## Calculated band gaps for crystals with the zinc-blende structure

Using GPAW with LDA, band gaps were calculated for 8 crystals with the zinc-blende structure. The table gives the results. Before these calculations, all structures had been relaxed using PBEsol. The column for mean atomic mass is taken from the formula of each crystal.

| crystal | band gap (eV) | mean atomic mass (u) |
|---|---|---|
| CdO | 0.0 | 64 |
| CuI | 0.8 | 95 |
| ZnTe | 1.2 | 96 |
| AlSb | 1.2 | 74 |
| AlAs | 1.4 | 51 |
| BeTe | 3.0 | 68 |
| BeSe | 3.6 | 44 |
| BeS | 3.8 | 21 |

Sorting by band gap puts the crystals roughly, but not strictly, in order of falling mean atomic mass. Compare ZnTe with CdO. The band gap of ZnTe is 1.2 eV, that of CdO 0.0 eV, and yet the mean atomic mass of ZnTe (96 u) is higher than that of CdO (64 u).

Measured band gaps are usually larger than those from LDA.